Table of degree of spin polarisation near the Fermi level and volume per atom for crystals of four elements

Using the unnamed code at the LDA level, we calculated the degree of spin polarisation near the Fermi level and volume per atom of 13 crystals of four elements. The results are tabulated below.

| crystal | structure | degree of spin polarisation (%) | volume per atom (Å³) |
|---|---|---|---|
| SrGdCuO4 | I4mm | 0.1 | 11.83 |
| Ti2Sn2Pb3C3 | R3m | 1.9 | 19.75 |
| CaCoNiSn2 | I-4m2 | 7.5 | 18.94 |
| MnInNiRh | Pmmm | 9.1 | 13.72 |
| MnAlNiIr | Pmmm | 16.3 | 12.36 |
| La2Fe3AuSi4 | P-4m2 | 17.9 | 16.14 |
| Mn6ZnGeC2 | P4/mmm | 23.2 | 10.30 |
| Mn2FeCoB4 | Pm | 33.2 | 7.63 |
| CsTiSeS | Pmm2 | 61.0 | 31.10 |
| MnCoNi3Pd3 | P-4m2 | 61.1 | 11.89 |
| KTiSeS | Pmm2 | 61.8 | 28.15 |
| SrEuCuO4 | I4mm | 80.6 | 11.94 |
| AlFe2BiO6 | R3 | 94.5 | 10.16 |

At 94.5 %, the degree of spin polarisation near the Fermi level of AlFe2BiO6 is the highest in the set. At the other end, SrGdCuO4 has a degree of spin polarisation near the Fermi level of 0.1 %. No clear trend links the degree of spin polarisation near the Fermi level to the volume per atom across this set.

Slightly smaller volumes than measured are usual for LDA, and the densities are correspondingly a little too high.